Using MACE with MACE-MPA-0, I calculated the volume per atom and density of 8 crystals that contain calcium, as listed below. The mean atomic mass was derived from the formula rather than from the runs.

| crystal | volume per atom (Å³) | density (g/cm³) | mean atomic mass (u) |
|---|---|---|---|
| CaTi4O8 (R-3m) | 13.335 | 3.4 | 27.7 |
| Ca3ZnF8 (Cmmm) | 15.394 | 3.0 | 28.1 |
| CaNiBN (P4/nmm) | 11.797 | 4.3 | 30.9 |
| CaNi2P2 (I4/mmm) | 14.315 | 5.1 | 43.9 |
| BaCaYNbO6 (F-43m) | 15.189 | 5.0 | 45.5 |
| Ca3NbAs2C (P-6m2) | 22.748 | 3.9 | 53.6 |
| CaInAs (P6_3/mmc) | 25.871 | 4.9 | 76.6 |
| CaTe (rock salt) | 32.761 | 4.2 | 83.8 |

In terms of volume per atom, CaTe was at the top with 32.761 Å³ and CaNiBN at the bottom with 11.797 Å³. Crystals with a higher mean atomic mass mostly had a larger volume per atom as well. CaNi2P2 and Ca3ZnF8 did not fit this. The mean atomic mass of CaNi2P2 was higher (43.9 u against 28.1 u), but its volume per atom was smaller, 14.315 Å³ against 15.394 Å³.